## Mean nearest-neighbour distance and density across crystals that contain hafnium

We ran LDA in GPAW 26.7.0 on 12 crystals that contain hafnium. What came out is the mean nearest-neighbour distance and density you see in the table. The mean atomic mass is just the formula, worked out. No calculation needed.

```
crystal	structure	mean nearest-neighbour distance (Å)	mean atomic mass (u)	density (g/cm³)
ZrHfS4	P-3m1	2.5208	66	5.3
HfSnS4	P-3m1	2.5322	71	5.6
SrHfH6	C2/m	2.0045	34	6.9
HfSiC2	P-4m2	1.9774	58	7.5
Ba2HfNbO6	P4/mmm	2.1919	64	7.8
Hf4Si3GeS4	I-42m	2.5678	83	8.6
ZrHfO4	Pmmn	2.0538	56	8.7
ZrHf2NbO8	Pmm2	2.0449	56	8.9
HfNi2Si2	I4/mmm	2.3464	70	9.0
HfVN2	P-6m2	2.1060	64	11.0
HfInCu2	Heusler	2.7028	105	11.5
Hf2CN	P4/mmm	2.2620	96	13.7
```

For the mean nearest-neighbour distance, the two ends are HfInCu2 at 2.7028 Å and HfSiC2 at 1.9774 Å. Put the mean atomic mass next to the mean nearest-neighbour distance. Mostly, when one goes up, so does the other. The trend isn't perfect. Compare Hf2CN with ZrHfS4. Mean atomic mass: 96 u and 66 u. Mean nearest-neighbour distance: 2.2620 Å and 2.5208 Å. So Hf2CN has the higher mean atomic mass, but its mean nearest-neighbour distance is smaller.